Listed here are maximum zone-centre phonon frequency without LO shift, minimum optical phonon frequency and elastic constant C44 for 15 crystals of space group P-6m2 that contain zirconium. The values were obtained from calculations with PET-OMat-S in UPET.

| crystal | max. phonon at Γ, no LO shift (cm⁻¹) | min. optical phonon at Γ (cm⁻¹) | C44 (GPa) |
|---|---|---|---|
| ZrHfAl3C4 | 784 | 58 | 159 |
| ZrTa2N3 | 474 | 59 | 146 |
| Zr2Nb3N5 | 607 | 94 | 145 |
| Zr2TaNbN4 | 643 | 93 | 120 |
| ZrWSi2 | 445 | 138 | 107 |
| ZrNi6Si4 | 417 | 120 | 94 |
| Zr4AlInC2 | 564 | 59 | 70 |
| ZrVCo6Ge5 | 355 | -87 | 70 |
| ZrTiInC | 578 | 60 | 65 |
| ScZrInC | 494 | 51 | 45 |
| Zr7V | 228 | 33 | 28 |
| Zr5C2N3 | 552 | 39 | 18 |
| MgZrHg6 | 173 | 14 | 15 |
| BaSc2Zr | 190 | 23 | 5 |
| BaLu2Zr | 146 | 18 | 3 |

At the top of the range in elastic constant C44 stands ZrHfAl3C4 with 159 GPa. At the bottom stands BaLu2Zr with 3 GPa. In general, the maximum zone-centre phonon frequency without LO shift is higher where the elastic constant C44 is higher.

One exception is given by ZrVCo6Ge5 and Zr5C2N3, with values of elastic constant C44 of 70 GPa and 18 GPa and values of maximum zone-centre phonon frequency without LO shift of 355 cm⁻¹ and 552 cm⁻¹. Here the crystal with the higher elastic constant C44, ZrVCo6Ge5, has the lower maximum zone-centre phonon frequency without LO shift. Averaged over the 4 crystals that contain nitrogen, the elastic constant C44 is 107 GPa. The remaining crystals average 60 GPa. As is customary, imaginary phonon frequencies are reported here with a negative sign. A structure for which they appear is not stable in the form considered.